# Calculated mean nearest-neighbour distance and Young's modulus of crystals that contain arsenic

The table lists the mean nearest-neighbour distance and Young's modulus of 11 crystals that contain arsenic. All values were calculated with PET-OMat-S+D3(BJ) in UPET.

```
crystal              mean nearest-neighbour distance (Å)  Young's modulus (GPa)
Al3AsP2 (Pmm2)                                    2.3767                  111.7
Bi5As3Te6 (Pm)                                    2.9140                   48.4
In3AsP2 (Cm)                                      2.5662                   74.6
Al5Ga3Sb3As5 (Cm)                                 2.5017                   87.3
TaAsBr8 (P2/m)                                    2.5208                   23.2
Mg2AsCl (R3m)                                     2.5282                   24.3
Bi4Sb3AsTe6Se6 (Pm)                               2.9322                   46.9
AlGa2SbAs2 (P1)                                   2.4874                   90.5
InAs (zinc blende)                                2.6485                   66.6
AlInAsP (P3m1)                                    2.4719                   82.6
Al2AsP (Cm)                                       2.3837                  108.5
```

Al3AsP2 has the highest Young's modulus in the table, at 111.7 GPa. TaAsBr8 has the lowest, at 23.2 GPa. The table shows a tendency. The Young's modulus mostly falls as the mean nearest-neighbour distance grows.

Compare Bi5As3Te6 with TaAsBr8. The mean nearest-neighbour distance is larger for Bi5As3Te6 (2.9140 Å against 2.5208 Å). The Young's modulus is higher for Bi5As3Te6 (48.4 GPa against 23.2 GPa). This runs against the tendency. Likewise, InAs has a larger mean nearest-neighbour distance than Mg2AsCl, with 2.6485 Å against 2.5282 Å. Despite this, the Young's modulus of InAs is higher than that of Mg2AsCl, with 66.6 GPa against 24.3 GPa. The 5 crystals that contain aluminium have a mean Young's modulus of 96.1 GPa. The remaining crystals have a mean of 47.3 GPa. Al5Ga3Sb3As5 has a mean nearest-neighbour distance of 2.5017 Å, close to the 2.5208 Å of TaAsBr8. Its Young's modulus of 87.3 GPa is clearly apart from the 23.2 GPa of TaAsBr8.